## Crystals with the rock-salt structure that contain phosphorus: density and lattice parameter a

I calculated the density and lattice parameter a for 14 crystals with the rock-salt structure that contain phosphorus with PBEsol, using Quantum ESPRESSO, and put the results in the table below. The values for mean atomic mass follow from the formula alone and weren't calculated.

```
crystal,density (g/cm³),a (Å),mean atomic mass (u)
WP,11.983,4.9196,107.41
LaP,5.282,5.9784,84.94
SnP,5.929,5.5145,74.84
InP,5.945,5.4614,72.90
MoP,7.174,4.8980,63.46
NbP,6.509,5.0189,61.94
ZrP,5.665,5.2328,61.10
YP,4.532,5.6009,59.94
GaP,5.088,5.0848,50.35
CrP,5.079,3.3657,41.48
TiP,4.373,4.9292,39.42
ScP,3.492,5.2466,37.97
AlP,3.016,5.0350,28.98
BP,3.514,4.2904,20.89
```

- Crystals with a higher density mostly have a higher mean atomic mass as well, though not in every case.
- NbP doesn't fit that tendency. Its density is higher than that of LaP (6.509 g/cm³ against 5.282 g/cm³), yet its mean atomic mass is lower (61.94 u against 84.94 u).
- Why is LaP less dense when its atoms are heavier? They take up more room, 26.7 Å³ per atom versus 15.8 Å³ for NbP, and with density being mean atomic mass divided by volume per atom, that's the whole story.
- Of all the crystals listed, WP has the highest density and AlP the lowest density: 11.983 g/cm³ and 3.016 g/cm³, respectively.
- Going down the group in ScP 3.492 g/cm³, YP 4.532 g/cm³, LaP 5.282 g/cm³, the density rises with each step.